For 7 crystals of three elements we tabulate the elastic constant C44, mean nearest-neighbour distance and elastic constant C13. These are computed results, obtained with PBEsol using VASP.

| crystal | structure | C44 (GPa) | mean nearest-neighbour distance (Å) | C13 (GPa) |
|---|---|---|---|---|
| Al2CO | I-42d | 121.1 | 1.9281 | 121.4 |
| Al3AsN2 | P3m1 | 23.0 | 1.9881 | 93.8 |
| LuAlN2 | P4/mmm | 172.4 | 2.2268 | 107.6 |
| K3CdH5 | I4/mcm | 15.5 | 2.2269 | 12.3 |
| AlGaS5 | I-4 | 20.7 | 2.3055 | 15.0 |
| CuAgCl2 | P4/mmm | 5.9 | 2.6294 | 55.1 |
| MgCdTe2 | R3m | 11.0 | 2.7943 | 26.8 |

Of the crystals listed, MgCdTe2 has the largest mean nearest-neighbour distance (2.7943 Å) and Al2CO the smallest (1.9281 Å). The elastic constant C44 and the mean nearest-neighbour distance tend to move in opposite directions: a higher elastic constant C44 mostly goes with a smaller mean nearest-neighbour distance. Compare LuAlN2 with Al2CO. The elastic constant C44 is 172.4 GPa for LuAlN2 and 121.1 GPa for Al2CO, so LuAlN2 has the higher elastic constant C44, but its mean nearest-neighbour distance is larger: 2.2268 Å against 1.9281 Å.